### Crystals with the bcc structure and their mean nearest-neighbour distance and Fermi velocity

Here we collect the mean nearest-neighbour distance and Fermi velocity of 8 crystals with the bcc structure. The values come from calculations with LDA, run in ABINIT 10.8.3.

```
crystal  mean nearest-neighbour distance (Å)  mean Fermi velocity (×10⁵ m/s)
Fe                                      2.38                           4.306
Ru                                      2.60                           3.872
W                                       2.71                           8.269
Au                                      2.78                          14.251
Nb                                      2.81                           5.819
In                                      3.18                          15.181
Sn                                      3.22                          14.829
Bi                                      3.36                          13.862
```

The mean nearest-neighbour distance ranges from 2.38 Å for Fe to 3.36 Å for Bi. In most cases, a higher Fermi velocity comes with a larger mean nearest-neighbour distance. In and Bi go against this trend. In has the higher Fermi velocity of the two, 15.181 ×10⁵ m/s against 13.862 ×10⁵ m/s. Yet its mean nearest-neighbour distance is smaller: 3.18 Å against 3.36 Å.